**Computed longitudinal speed of sound, volume per atom, elastic constant C12 and minimum optical phonon frequency of crystals that contain lead**

Below are the longitudinal speed of sound, volume per atom, elastic constant C12 and minimum optical phonon frequency of 15 crystals that contain lead. All values come from MACE-MPA-0 calculations run in MACE.

```
crystal      structure  longitudinal speed of sound (km/s)  volume per atom (Å³)  C12 (GPa)  min. optical phonon at Γ (cm⁻¹)
Sr2ZrPbO6        Fm-3m                                6.03                15.197       78.2                          −189.93
SrZr2PbO6        Fm-3m                                6.46                14.850       84.9                          −175.61
Ba3PbS4          Pm-3m                                3.97                31.989       18.7                          −119.40
Sr2RuPbO6       P4/mmm                                5.45                14.251       70.4                          −117.01
Ba4Sn5PbO15     P4/mmm                                5.79                14.523       79.7                           −94.38
BaNb2PbO6        Fm-3m                                5.75                14.192      113.2                            21.27
InPbS2          P4/mmm                                3.59                25.162       52.6                            24.97
Cd2PbS3          P-3m1                                3.89                22.717       47.6                            35.19
Ge2SnPb          P-4m2                                2.95                30.336       19.2                            37.75
TiNbPb2O6         P4mm                                3.45                13.808       70.2                            38.45
CdPb2Se3         P-3m1                                3.08                27.773       38.3                            41.75
La2TiPbO6          R-3                                4.68                15.348      116.5                            47.21
MgPbS2            R-3m                                4.31                22.352       39.5                            62.04
GePb4C3          P-43m                                3.37                22.111       55.8                            63.66
TiNi4PbO8        F-43m                                5.68                11.335      106.6                           108.26
```

- SrZr2PbO6 shows the highest longitudinal speed of sound in the table (6.46 km/s). The lowest longitudinal speed of sound belongs to Ge2SnPb (2.95 km/s).
- The elastic constant C12 mostly increases along with the longitudinal speed of sound, with some exceptions.
- One exception is Sr2ZrPbO6 compared with La2TiPbO6. Its longitudinal speed of sound of 6.03 km/s exceeds the 4.68 km/s of La2TiPbO6, while its elastic constant C12 of 78.2 GPa is lower than the 116.5 GPa of La2TiPbO6.
- Splitting the table, the 8 crystals that contain oxygen give a mean longitudinal speed of sound of 5.41 km/s and the others a mean of 3.59 km/s.

Negative phonon frequencies in the table correspond to imaginary modes. They mark the structure as unstable in the form considered here.